# Computed substitution energy and gap between filled and empty levels of bismuth-doped crystals

We calculate the substitution energy and gap between filled and empty levels of 8 bismuth-doped crystals with r2SCAN+rVV10 in VASP and collect the values in the table below.

```
crystal      crystal structure                      defect  substitution energy (eV)  gap between filled and empty levels (eV)
Ge4Sb2Te7                 R-3m  Bi-doped, cell of 52 atoms                     0.945                                     0.000
GeSnTeS                    R3m  Bi-doped, cell of 28 atoms                     0.504                                     0.000
Mo2Te3S                   P3m1  Bi-doped, cell of 24 atoms                     0.998                                     0.000
ScInTe3                 Cmc2_1  Bi-doped, cell of 30 atoms                     1.937                                     0.000
GeSb4Te6S                P-3m1  Bi-doped, cell of 36 atoms                    −0.284                                     0.262
Sb2Te3                    R-3m  Bi-doped, cell of 35 atoms                    −0.315                                     0.295
Ge2Sb4Te7Se                 Cm  Bi-doped, cell of 28 atoms                    −0.277                                     0.320
GeSb4Te7                 P-3m1  Bi-doped, cell of 48 atoms                    −0.297                                     0.358
```

- Averaged over the 5 crystals that contain antimony, the gap between filled and empty levels is 0.247 eV. The remaining crystals average 0.000 eV.
- The table shows a tendency for the substitution energy to decrease as the gap between filled and empty levels increases.
- Compare Bi-doped Ge2Sb4Te7Se with Bi-doped GeSb4Te6S: Bi-doped Ge2Sb4Te7Se has the larger gap between filled and empty levels (0.320 eV versus 0.262 eV) but the higher substitution energy (−0.277 eV versus −0.284 eV).

The defect energies are for neutral defects, with atoms exchanged with the pure elements.